# Exercise: band gaps across crystals that contain oxygen

The table below lists the calculated band gaps of 9 crystals that contain oxygen, obtained with HSE06+D3(BJ) in VASP. Structural relaxation was not part of these runs: it had been done before with rev-vdW-DF2. The mean atomic mass is not a calculated result: it follows directly from the formula.

```
crystal,structure,band gap (eV),mean atomic mass (u)
Li2C2SN2O,Pm,5.3,14.2
MgO,rock salt,6.4,20.2
SO2,Aea2,4.1,21.4
AlGaO3,R3m,3.6,28.9
Ag2C2SN2O,Pm,3.2,39.5
ZnO,rock salt,2.5,40.7
Au2C2SN2O,Pm,2.7,61.8
Bi2Sb2O3,R-3m,0.0,101.4
HgO,Pnma,2.2,108.3
```

The band gap ranges from 0.0 eV for Bi2Sb2O3 up to 6.4 eV for MgO. As a rule, though not without exceptions, a larger band gap goes with a lower mean atomic mass in this table. MgO runs against this trend. Its band gap is larger than that of Li2C2SN2O (6.4 eV against 5.3 eV), yet its mean atomic mass is higher (20.2 u against 14.2 u).